We calculated the formation energies of 13 crystals that contain titanium at the PBE level with GPAW. The values are listed in the table below. We note that the mean atomic mass follows from the composition and was not computed.

```json
[
  {"crystal": "ZrTiSi2O8 (I-4m2)", "formation energy (eV/atom)": -2.8840, "mean atomic mass (u)": 26.9},
  {"crystal": "Ti8C5 (R-3m)", "formation energy (eV/atom)": -0.7822, "mean atomic mass (u)": 34.1},
  {"crystal": "TiNbO4 (Pmn2_1)", "formation energy (eV/atom)": -2.7825, "mean atomic mass (u)": 34.1},
  {"crystal": "Ti3P2S3 (P-62m)", "formation energy (eV/atom)": -0.9146, "mean atomic mass (u)": 37.7},
  {"crystal": "Ti2VWO8 (Pmmm)", "formation energy (eV/atom)": -2.5080, "mean atomic mass (u)": 38.2},
  {"crystal": "HfTiO4 (P4/nbm)", "formation energy (eV/atom)": -3.1965, "mean atomic mass (u)": 48.4},
  {"crystal": "Ti3P2Se3 (P-62m)", "formation energy (eV/atom)": -0.7107, "mean atomic mass (u)": 55.3},
  {"crystal": "HfTi2NbSi4 (Pmmm)", "formation energy (eV/atom)": -0.4497, "mean atomic mass (u)": 59.9},
  {"crystal": "TiTaSi2 (Cmmm)", "formation energy (eV/atom)": -0.3744, "mean atomic mass (u)": 71.2},
  {"crystal": "TiAl2W (P3m1)", "formation energy (eV/atom)": 0.0408, "mean atomic mass (u)": 71.4},
  {"crystal": "Hf2TiNiSi4 (Pm)", "formation energy (eV/atom)": -0.5631, "mean atomic mass (u)": 72.0},
  {"crystal": "Ti3P2Te3 (P-62m)", "formation energy (eV/atom)": -0.3441, "mean atomic mass (u)": 73.5},
  {"crystal": "ZrTiIr4 (F-43m)", "formation energy (eV/atom)": -0.5363, "mean atomic mass (u)": 151.3}
]
```

Crystals with a higher formation energy generally also have a higher mean atomic mass, although the trend is not without exceptions. Ti8C5 and HfTiO4 provide a counterexample. The formation energy of Ti8C5 is higher (-0.7822 eV/atom against -3.1965 eV/atom), but the mean atomic mass of Ti8C5 is lower (34.1 u against 48.4 u).

TiAl2W shows the highest formation energy of all entries, 0.0408 eV/atom. At the other end of the range lies HfTiO4, with -3.1965 eV/atom. Taking the 4 entries that contain oxygen separately, we obtain a mean formation energy of -2.8428 eV/atom, against -0.5149 eV/atom for the rest of the table.